**Table of density, mean nearest-neighbour distance and formation energy for crystals that contain oxygen**

This table lists the density, mean nearest-neighbour distance and formation energy of 13 crystals that contain oxygen, calculated with SevenNet-l3i5 in SevenNet 0.13.0. The mean atomic mass isn't a calculated result. It follows directly from the formula.

\begin{tabular}{lrrrrr}
\hline
crystal & structure & density (g/cm³) & mean nearest-neighbour distance (Å) & formation energy (eV/atom) & mean atomic mass (u) \\
\hline
BaHgO2 & R-3m & 6.09 & 2.19 & -1.6261 & 92 \\
Zn3AlGa2In3O12 & Cm & 5.93 & 1.99 & -1.7746 & 43 \\
ZrPb2O4 & I4/mmm & 8.29 & 2.19 & -1.9500 & 81 \\
MgGa2O4 & R3m & 5.06 & 1.96 & -2.1130 & 33 \\
LiZr2BiO6 & P4/mmm & 5.77 & 2.23 & -2.3760 & 49 \\
KTi2BiO6 & Amm2 & 5.73 & 2.01 & -2.4409 & 44 \\
Zr2SiGeO8 & C2/m & 5.14 & 1.89 & -2.5823 & 34 \\
Ca2HfSnO6 & Fm-3m & 5.78 & 2.21 & -2.6801 & 47 \\
Hf2SnO6 & P-3m1 & 9.50 & 2.19 & -2.7588 & 64 \\
Sr4Al6O13 & I-43m & 3.12 & 1.92 & -3.0291 & 31 \\
LuNbO4 & P2\_1 & 7.66 & 2.04 & -3.0519 & 55 \\
LuTa2AlO8 & P2 & 8.29 & 1.95 & -3.0613 & 58 \\
LaAlO3 & P6\_3/mmc & 5.17 & 1.98 & -3.0978 & 43 \\
\hline
\end{tabular}

In most cases, the crystals with a higher density also show a higher mean atomic mass. Not every pair fits. The density of LuTa2AlO8 is higher than that of BaHgO2 (8.29 g/cm³ against 6.09 g/cm³), and still the mean atomic mass of LuTa2AlO8 is lower (58 u against 92 u). Even with heavier atoms, BaHgO2 ends up less dense than LuTa2AlO8. Each atom of BaHgO2 takes up 25.21 Å³, while each atom of LuTa2AlO8 takes up 11.55 Å³. Density is mean atomic mass divided by volume per atom, and the gap in volume is the larger effect. Zn3AlGa2In3O12 breaks the pattern too when set against LiZr2BiO6. Its density is higher (5.93 g/cm³ compared with 5.77 g/cm³), but the mean atomic mass of Zn3AlGa2In3O12 (43 u) is lower than that of LiZr2BiO6 (49 u). The highest density in the table belongs to Hf2SnO6, at 9.50 g/cm³, and the lowest density belongs to Sr4Al6O13, at 3.12 g/cm³.

Calculations like these don't show whether all of these crystals can actually be made, and some of them exist only on paper.